### Overview of the effective electron mass and band gap of crystals of three elements

For 6 crystals of three elements, I calculated the effective electron mass and band gap with optB86b-vdW as implemented in VASP 6.6.1. The results are collected in the following table. The structures used here are those obtained from an earlier relaxation with r2SCAN+D3(BJ). The mean atomic mass follows from the formula alone and is not a result of the calculations.

```
crystal  structure  mean atomic mass (u)  electron mass (mₑ)  band gap (eV)
HgPbTe2        R3m                165.75                 0.3          0.392
InSbS         C2/m                 89.55                 0.2          0.803
ZnSiSe3        R-3                 66.08                 0.1          0.749
SnBr2F2       Cmmm                 63.30                 0.4          1.322
C8NCl4         P-1                 19.38                 3.7          1.130
H4C8N          P-1                  8.78                 2.2          1.408
```

I obtain the largest band gap for H4C8N, with 1.408 eV, and the smallest for HgPbTe2, with 0.392 eV. Looking at the band gaps and mean atomic masses together, a larger band gap is mostly accompanied by a lower mean atomic mass. This does not hold for InSbS and ZnSiSe3. Although the band gap of InSbS is larger (0.803 eV compared with 0.749 eV), its mean atomic mass of 89.55 u is higher than the 66.08 u of ZnSiSe3.